Below are calculated values of electron affinity and ionisation energy for 11 films that contain selenium. The calculations used PBE0@PBE in GPAW 26.7.0. Before these calculations, each structure had been relaxed with PBEsol.

| crystal | crystal structure | film | electron affinity (eV) | ionisation energy (eV) |
|---|---|---|---|---|
| Mg6Te5Se(10-10) | P-3m1 | 10.7 Å | 4.14 | 5.675 |
| LiAsSe2(010) | Cc | 8.1 Å | 4.06 | 6.024 |
| CdSe(110) | zinc blende | 6.5 Å | 3.53 | 6.561 |
| Si5Se2O8(001) | – | 9 Å, Se at the surface | 3.29 | 7.622 |
| Na2CdSnSe4(010) | C2/m | 6.0 Å | 3.24 | 5.534 |
| Zn2SeS(010) | Pmc2_1 | 6.7 Å | 3.05 | 6.695 |
| ZnCd2SeS2(100) | I-4m2 | 4.1 Å | 2.99 | 6.638 |
| Mg2Zn2SeS3(11-20) | P3m1 | 7.9 Å | 2.75 | 7.211 |
| MgZnSe2(11-20) | P3m1 | 4.1 Å | 2.71 | 7.322 |
| CsGaSe3(010) | P2_1/c | 19.2 Å | 1.81 | 5.327 |
| Li2Se(111) | antifluorite | 3.4 Å | 1.11 | 5.727 |

Si5Se2O8(001) has the highest ionisation energy in the table, at 7.622 eV. CsGaSe3(010) has the lowest, at 5.327 eV. Knowing the electron affinity of a crystal in this table says little about its ionisation energy. Si5Se2O8(001) and Na2CdSnSe4(010) have nearly the same electron affinity, at 3.29 eV and 3.24 eV. Their ionisation energy differs clearly, at 7.622 eV and 5.534 eV.